### Crystals of three elements with their calculated density and minimum direct gap

Below are 10 crystals of three elements with their density and minimum direct gap. The values come from LDA calculations run in CP2K. The mean atomic mass is given for reference. It is derived from the formula, not computed.

```
crystal   structure  density (g/cm³)  mean atomic mass (u)  minimum direct gap (eV)
Al4SbAs3         Cm            3.972                 56.81                    1.198
Al2InN3      I4/mmm            5.963                 35.13                    3.068
Ga2InP3        Imm2            4.507                 57.86                    1.151
ZnCd3S4        P3m1            4.808                 66.36                    1.018
MgZnSe2      Pmc2_1            4.314                 61.91                    1.681
ScIn3N4          Pm            6.208                 55.68                    0.800
Mg3HgF8        Pmmm            4.796                 35.46                    2.796
Al4Sb3As       P3m1            4.242                 68.52                    0.376
NaInTe2      I4/mcm            5.532                 98.25                    0.605
AlCuO2     P6_3/mmc            5.292                 30.63                    2.506
```

The mean atomic mass mostly runs against the minimum direct gap. A larger minimum direct gap usually comes with a lower mean atomic mass. Compare MgZnSe2 with ScIn3N4. With 1.681 eV against 0.800 eV, MgZnSe2 has the larger minimum direct gap. Its mean atomic mass, however, is higher, at 61.91 u against 55.68 u. Al2InN3 has the largest minimum direct gap in the table, 3.068 eV. The smallest minimum direct gap belongs to Al4Sb3As, at 0.376 eV.